# Crystals that contain oxygen compared by Young's modulus and effective electron mass

Calculations with PBE+D3(BJ) in SIESTA 5.4.2 provide the Young's modulus and effective electron mass of the 11 crystals that contain oxygen shown in the table below.

```json
[
  {"crystal": "Cd4S3O", "structure": "P-43m", "Young's modulus (GPa)": 33.56, "electron mass (mₑ)": 0.078},
  {"crystal": "ZnSn3O4", "structure": "Pmm2", "Young's modulus (GPa)": 37.19, "electron mass (mₑ)": 0.479},
  {"crystal": "CaZn3O4", "structure": "P-43m", "Young's modulus (GPa)": 53.41, "electron mass (mₑ)": 0.253},
  {"crystal": "MgGeO2", "structure": "P2_1/m", "Young's modulus (GPa)": 70.09, "electron mass (mₑ)": 0.822},
  {"crystal": "MgZn3Cd2O6", "structure": "C2", "Young's modulus (GPa)": 76.24, "electron mass (mₑ)": 0.139},
  {"crystal": "Zn3CdO4", "structure": "P-43m", "Young's modulus (GPa)": 84.89, "electron mass (mₑ)": 0.094},
  {"crystal": "Ba2LaSbO6", "structure": "C2/m", "Young's modulus (GPa)": 88.00, "electron mass (mₑ)": 0.524},
  {"crystal": "MgZn6O7", "structure": "Imm2", "Young's modulus (GPa)": 104.54, "electron mass (mₑ)": 0.183},
  {"crystal": "Mg3HgO4", "structure": "Cmmm", "Young's modulus (GPa)": 192.96, "electron mass (mₑ)": 0.220},
  {"crystal": "AlGaIn2O6", "structure": "P-6m2", "Young's modulus (GPa)": 199.76, "electron mass (mₑ)": 0.218},
  {"crystal": "Mg3GeO4", "structure": "Cmmm", "Young's modulus (GPa)": 219.80, "electron mass (mₑ)": 0.567}
]
```

The Young's modulus ranges from 33.56 GPa for Cd4S3O to 219.80 GPa for Mg3GeO4. The effective electron mass and the Young's modulus show no discernible correlation here. A mean Young's modulus of 71.25 GPa is found for the 5 crystals that contain zinc, as against 134.03 GPa for the rest of the table.